All 16 crystals of space group I4/mmm that contain silicon in the table were run with PBE in VASP 6.6.1, and the columns give basal-plane product of resistivity and mean free path and density.

\begin{tabular}{lrr}
\hline
crystal & basal-plane product of resistivity and mean free path (×10⁻¹⁶ Ω m²) & density (g/cm³) \\
\hline
Sc2Si2B & 22.6 & 2.8 \\
LuNi2Si2 & 11.8 & 7.9 \\
CaPd2Si2 & 10.8 & 5.8 \\
LaRu2Si2 & 24.6 & 7.3 \\
LaAu2Si2 & 18.3 & 9.9 \\
LaNi2Si2 & 12.7 & 6.3 \\
YAu2Si2 & 18.2 & 9.6 \\
HfCo2Si2 & 16.5 & 8.8 \\
LuOs2Si2 & 13.2 & 12.3 \\
CaAu2Si2 & 16.1 & 8.4 \\
ZrCo2Si2 & 16.6 & 6.5 \\
LaMn2Si2 & 24.3 & 5.9 \\
ScNi2Si2 & 11.7 & 5.2 \\
MoSi2 & 61.3 & 6.2 \\
YOs2Si2 & 14.0 & 10.3 \\
CaNi2Si2 & 8.9 & 4.6 \\
\hline
\end{tabular}

For these crystals, knowing the basal-plane product of resistivity and mean free path tells you little about the density. For Sc2Si2B the density is 2.8 g/cm³, the lowest in the set, whereas LuOs2Si2 reaches 12.3 g/cm³, the highest. For the 3 entries that contain gold, the mean density comes to 9.3 g/cm³. The remaining crystals average 6.9 g/cm³. Measured volumes are usually a little smaller than those from PBE, so the calculated densities are slightly low.